The table below lists mean nearest-neighbour distance and band gap for 17 films that contain aluminium. All values are calculated, using r2SCAN in VASP 6.6.1.

| crystal | crystal structure | film | mean nearest-neighbour distance (Å) | band gap (eV) |
|---|---|---|---|---|
| InAlN2(010) | Pna2_1 | 16.6 Å | 1.930 | 1.74 |
| Al2PN(11-20) | R3m | 6.9 Å | 1.963 | 1.81 |
| ScAlN2(110) | P4/mmm | 6.4 Å | 2.065 | 1.68 |
| Al4AsP3(010) | Cm | 3.9 Å | 2.297 | 2.58 |
| Al5AsP4(100) | Imm2 | 7.8 Å | 2.337 | 1.75 |
| Al4SbAsP2(11-20) | R3m | 4.1 Å | 2.345 | 2.26 |
| Al2AsP(100) | Pmn2_1 | 9.8 Å | 2.359 | 2.12 |
| GaAlAs2(11-20) | R3m | 10.1 Å | 2.437 | 1.12 |
| AlGaNi2(110) | Heusler | 6.1 Å | 2.437 | 0.00 |
| AlInSbP(11-20) | R3m | 10.7 Å | 2.469 | 1.10 |
| Al2Ni(100) | C2/m | 12.8 Å | 2.486 | 0.00 |
| Al2Cu(100) | I4/mcm | 6.0 Å | 2.490 | 0.00 |
| MgAl2Cu(001) | Cmcm | 10.6 Å | 2.518 | 0.00 |
| Al3Ir(11-20) | R-3m | 5.8 Å | 2.549 | 0.00 |
| Al6CuRu2(100) | C2/m | 12.5 Å | 2.562 | 0.00 |
| NbAl6W(010) | C2/m | 3.9 Å | 2.604 | 0.00 |
| AlGa2Sb3(11-20) | P3m1 | 8.8 Å | 2.649 | 0.91 |

Band gap and mean nearest-neighbour distance tend to go opposite ways. Where the band gap is larger, the mean nearest-neighbour distance is usually smaller. InAlN2(010) and Al4SbAsP2(11-20) are a counterexample. With 2.26 eV against 1.74 eV, Al4SbAsP2(11-20) has the larger band gap. But its mean nearest-neighbour distance is larger: 2.345 Å, against 1.930 Å for InAlN2(010).

Compare InAlN2(010) and Al5AsP4(100). Their band gaps are close, 1.74 eV and 1.75 eV. Their mean nearest-neighbour distances, 1.930 Å and 2.337 Å, are clearly apart. The mean nearest-neighbour distance ranges from 1.930 Å for InAlN2(010) to 2.649 Å for AlGa2Sb3(11-20).